# Data set: change in volume per atom and distance to the site's neighbours of point defects in crystals that contain gallium

The data set covers 6 point defects in crystals that contain gallium. For each of them the change in volume per atom and distance to the site's neighbours were calculated in MACE with MACE-MPA-0, and the results are listed in the table.

<table>
<tr><th>crystal</th><th>crystal structure</th><th>defect</th><th>change in volume (%)</th><th>mean distance to neighbours (Å)</th></tr>
<tr><td>Al2GaP3</td><td>Cm</td><td>Ge-doped, cell of 24 atoms</td><td>-0.2</td><td>2.400</td></tr>
<tr><td>Al5GaN6</td><td>Cm</td><td>8.33% C</td><td>0.6</td><td>1.913</td></tr>
<tr><td>AlGaIn2P4</td><td>R3m</td><td>25% Te</td><td>8.4</td><td>2.853</td></tr>
<tr><td>AlGa2P3</td><td>C2/m</td><td>16.7% C</td><td>-7.6</td><td>2.038</td></tr>
<tr><td>Ga4As3N</td><td>Cm</td><td>8.33% Ge</td><td>0.0</td><td>2.472</td></tr>
<tr><td>GaInSb2</td><td>P-4m2</td><td>12.5% Cd</td><td>1.0</td><td>2.848</td></tr>
</table>

In general, the change in volume per atom follows the distance to the site's neighbours: where the distance to the site's neighbours is larger, the change in volume per atom is usually larger too. Set against Al5GaN6 with 8.33% C, Ge-doped Al2GaP3 breaks the pattern: with 2.400 Å its distance to the site's neighbours is larger than the 1.913 Å of Al5GaN6 with 8.33% C, but with -0.2 % its change in volume per atom is smaller than the 0.6 % of Al5GaN6 with 8.33% C.